**Data brief: ionisation energy, minimum direct gap and electron affinity of films with (100) faces**

Each row is one of 15 films with (100) faces. The columns give ionisation energy, minimum direct gap and electron affinity. Every value was calculated with LDA, using VASP. The geometries are PBE-relaxed.

```
crystal           crystal structure    film  ionisation energy (eV)  minimum direct gap (eV)  electron affinity (eV)
TiWO5(100)                   Pmn2_1   9.5 Å                     6.9                    1.415                   5.872
NaAuO2(100)                    C2/m   8.9 Å                     5.8                    1.205                   5.067
CO2(100)                   P4_12_12   8.2 Å                     9.7                    5.021                   4.718
Sn2SeS(100)                  Pmn2_1   8.2 Å                     5.3                    0.963                   4.442
AlIn2As3(100)                 I-4m2   8.5 Å                     5.2                    0.893                   4.308
MgZnO2(100)                  Pmn2_1   9.9 Å                     6.1                    2.063                   4.095
ScGaO3(100)                    C2/m  12.7 Å                     6.9                    3.304                   3.549
AlB2N3(100)                    Imm2   5.5 Å                     6.0                    2.754                   3.508
HfO2(100)                    Pca2_1  10.5 Å                     7.4                    3.938                   3.488
SiO2(100)                  P4_32_12   5.1 Å                     8.9                    5.488                   3.421
Na4MgTe2Cl2(100)             I4/mmm   5.9 Å                     5.0                    2.038                   3.082
MgSiN2(100)                  Pna2_1  10.6 Å                     5.1                    2.238                   2.941
ZrO2(100)                  P4_2/nmc  16.3 Å                     6.0                    3.365                   2.705
YScAlN3(100)                   C2/m   9.6 Å                     3.5                    0.851                   2.657
Na4ZrCO6(100)                    C2   9.3 Å                     4.7                    3.088                   1.765
```

- The largest minimum direct gap belongs to SiO2(100), at 5.488 eV. The smallest belongs to YScAlN3(100), at 0.851 eV.
- Sorting by minimum direct gap roughly sorts by ionisation energy too. The crystals with a larger minimum direct gap mostly show a higher ionisation energy.
- Na4ZrCO6(100) goes against this trend. Its minimum direct gap is larger than that of TiWO5(100), 3.088 eV against 1.415 eV. Yet its ionisation energy is lower, 4.7 eV against 6.9 eV.
- Another departure involves Na4MgTe2Cl2(100) and Sn2SeS(100). With 2.038 eV, Na4MgTe2Cl2(100) exceeds the 0.963 eV of Sn2SeS(100) in minimum direct gap. The ionisation energy of Na4MgTe2Cl2(100) still does not follow. At 5.0 eV, it is lower than the 5.3 eV of Sn2SeS(100).
- Mean minimum direct gap: 3.210 eV for the 9 crystals that contain oxygen, 1.623 eV for all others.